Crystals of space group Fd-3m: calculated maximum atomic spin moment and formation energy

The table lists the maximum atomic spin moment and formation energy of 10 crystals of space group Fd-3m, calculated with PBE+U in VASP. The mean atomic mass follows from the formula alone and was not calculated.

| crystal | max. spin moment of an atom (μB) | formation energy (eV/atom) | mean atomic mass (u) |
|---|---|---|---|
| LiFeO2 | 4.28 | -1.96 | 23.7 |
| V2Ga2O7 | 0.95 | -2.08 | 32.1 |
| Y2V2O7 | 1.04 | -3.25 | 35.6 |
| CsNi2F6 | 1.62 | -2.38 | 40.5 |
| Gd2Ti2O7 | 6.84 | -3.72 | 47.5 |
| Mn2Os2O7 | 4.61 | -1.62 | 54.8 |
| Gd2Zr2O7 | 6.84 | -3.90 | 55.4 |
| Gd2Hf2O7 | 6.84 | -3.99 | 71.2 |
| Eu3Ni2Si | 6.81 | -0.08 | 100.2 |
| NaGdTe2 | 6.88 | -1.52 | 108.9 |

In most cases, the mean atomic mass is higher where the maximum atomic spin moment is larger. LiFeO2 and Y2V2O7 run counter to this trend. The maximum atomic spin moment is 4.28 μB for LiFeO2 and 1.04 μB for Y2V2O7, whereas the mean atomic mass is 23.7 u and 35.6 u, so that the mean atomic mass of LiFeO2 is lower despite its larger maximum atomic spin moment. A mean maximum atomic spin moment of 6.85 μB is found for the 4 crystals that contain gadolinium, against 3.22 μB for the rest.